**Effective hole mass, effective electron mass and band gap of crystals that contain sulfur**

Calculations with SCAN, carried out in GPAW, yielded the effective hole mass, effective electron mass and band gap of the 8 crystals that contain sulfur shown in the table. The geometries were taken from an earlier relaxation with PBEsol. No calculation is involved in the mean atomic mass, which is given by the formula of each crystal.

```
crystal           mean atomic mass (u)  hole mass (mₑ)  electron mass (mₑ)  band gap (eV)
Ga2HgS4 (I-4)                     66.9             0.4               0.210            2.1
Zn4TeSeS2 (P3m1)                  66.5             0.3               0.161            0.7
BeCdSeS (P3m1)                    58.1             0.4               0.191            1.5
AlGa2InS6 (R3)                    47.4             0.6               0.145            1.4
Mg4TeSeS2 (P3m1)                  46.0             0.5               0.254            1.9
Zn3BeS4 (P3m1)                    41.7             0.5               0.236            3.2
MgS3 (P-42_1m)                    30.1             0.7               0.410            2.2
NaS (P6_3/mmc)                    27.5             1.0               0.556            1.7
```

- As a rule, crystals whose effective electron mass is larger have a lower mean atomic mass.
- An exception is formed by Ga2HgS4 and AlGa2InS6: Ga2HgS4 has the larger effective electron mass (0.210 mₑ against 0.145 mₑ), yet its mean atomic mass is higher (66.9 u against 47.4 u).
- Values of effective electron mass extend from 0.145 mₑ, calculated for AlGa2InS6, up to 0.556 mₑ, calculated for NaS.